### Mean nearest-neighbour distance and elastic constant C11 of crystals that contain sulfur

The table lists 11 crystals that contain sulfur with their mean nearest-neighbour distance and elastic constant C11. We calculate all values with SevenNet-0 in SevenNet.

| crystal | structure | mean nearest-neighbour distance (Å) | C11 (GPa) |
|---|---|---|---|
| Hg2SeS | P3m1 | 2.63 | 59.3 |
| K2ZnS2O6 | R-3m | 1.86 | 114.8 |
| Zn3HgSe2S2 | P3m1 | 2.43 | 82.6 |
| MoSn3TeS7 | R3m | 2.54 | 46.0 |
| ZnAg2PbS4 | I-42m | 2.44 | 62.8 |
| Zn2Be2SeS3 | P3m1 | 2.23 | 114.6 |
| GaCuS2 | P3m1 | 2.26 | 92.6 |
| Mg5Cd3S8 | P-4 | 2.48 | 68.5 |
| ZnAg2SiS4 | I-42m | 2.29 | 61.8 |
| Pb7Se3S4 | R-3m | 3.04 | 73.3 |
| Al2CdS4 | spinel | 2.46 | 103.5 |

The mean nearest-neighbour distance of Pb7Se3S4 is 3.04 Å. This is the largest value here. The smallest value belongs to K2ZnS2O6, at 1.86 Å. As a rule, a higher elastic constant C11 comes with a smaller mean nearest-neighbour distance. The rule is a tendency, not a law. An exception is Pb7Se3S4 against ZnAg2SiS4. Its elastic constant C11 is higher (73.3 GPa against 61.8 GPa), yet its mean nearest-neighbour distance is larger (3.04 Å against 2.29 Å).